**Results for crystals that contain bismuth: density and transverse speed of sound**

The density and transverse speed of sound shown here for 6 crystals that contain bismuth come from PBE+D3(BJ) calculations run in the unnamed code.

```
crystal       structure  density (g/cm³)  transverse speed of sound (km/s)
PdBi2            I4/mmm           12.068                              1.37
CuBiO2             P4mm            8.918                              1.53
CdBiBrO2         P2_1/m            7.117                              1.55
Cd2Bi2BrClO4         Pm            6.930                              1.60
NaBiSe2            R-3m            6.208                              1.98
YBiS2O           P4/nmm            5.958                              2.31
```

Among these, YBiS2O has the highest transverse speed of sound (2.31 km/s) and PdBi2 has the lowest transverse speed of sound (1.37 km/s). The density and the transverse speed of sound put the crystals in exactly opposite orders here.

Not all of these crystals are necessarily possible to make. Calculations of this kind can't tell, and some of them exist only on paper.